**Maximum atomic spin moment and maximum gap near the Fermi level of point defects in crystals that contain zinc**

For 11 point defects in crystals that contain zinc, the maximum atomic spin moment and maximum gap near the Fermi level shown below come from calculations with PBE, run in SIESTA 5.4.2. These values rest on structures that had already been relaxed with a different method, PBEsol.

```json
[
  {"crystal": "MgZnGe2O6", "crystal structure": "R3", "defect": "B-doped, cell of 40 atoms", "max. spin moment of an atom (μB)": 0.25, "max. gap near the Fermi level (eV)": 2.64},
  {"crystal": "Sc3Zn2InO8", "crystal structure": "Cm", "defect": "Zn vacancy (site 1 of 2), cell of 27 atoms", "max. spin moment of an atom (μB)": 0.57, "max. gap near the Fermi level (eV)": 2.51},
  {"crystal": "Mg4ZnO5", "crystal structure": "R-3m", "defect": "Ag-doped, cell of 40 atoms", "max. spin moment of an atom (μB)": 0.39, "max. gap near the Fermi level (eV)": 2.04},
  {"crystal": "MgZnO2", "crystal structure": "P3m1", "defect": "N-doped, cell of 36 atoms", "max. spin moment of an atom (μB)": 0.68, "max. gap near the Fermi level (eV)": 1.62},
  {"crystal": "ZnBe2CdO4", "crystal structure": "Pm", "defect": "Be vacancy (site 1 of 2), cell of 31 atoms", "max. spin moment of an atom (μB)": 0.53, "max. gap near the Fermi level (eV)": 1.49},
  {"crystal": "MgZn4Se4S", "crystal structure": "R3m", "defect": "Bi-doped, cell of 30 atoms", "max. spin moment of an atom (μB)": 0.52, "max. gap near the Fermi level (eV)": 1.46},
  {"crystal": "Zn3BeO4", "crystal structure": "I-42m", "defect": "Zn vacancy (site 1 of 2), cell of 31 atoms", "max. spin moment of an atom (μB)": 0.45, "max. gap near the Fermi level (eV)": 1.39},
  {"crystal": "MgZnSn2O6", "crystal structure": "R3", "defect": "Bi-doped, cell of 40 atoms", "max. spin moment of an atom (μB)": 0.16, "max. gap near the Fermi level (eV)": 1.00},
  {"crystal": "MgZn2O3", "crystal structure": "I-4m2", "defect": "Cu-doped, cell of 30 atoms", "max. spin moment of an atom (μB)": 0.55, "max. gap near the Fermi level (eV)": 0.71},
  {"crystal": "ScZnInO4", "crystal structure": "R3m", "defect": "Au-doped, cell of 28 atoms", "max. spin moment of an atom (μB)": 0.40, "max. gap near the Fermi level (eV)": 0.69},
  {"crystal": "MgZnCdO3", "crystal structure": "P3m1", "defect": "N-doped, cell of 36 atoms", "max. spin moment of an atom (μB)": 0.60, "max. gap near the Fermi level (eV)": 0.33}
]
```

B-doped MgZnGe2O6 tops the list for maximum gap near the Fermi level with 2.64 eV, while N-doped MgZnCdO3 comes last with 0.33 eV. No clear pattern links maximum atomic spin moment and maximum gap near the Fermi level among these crystals.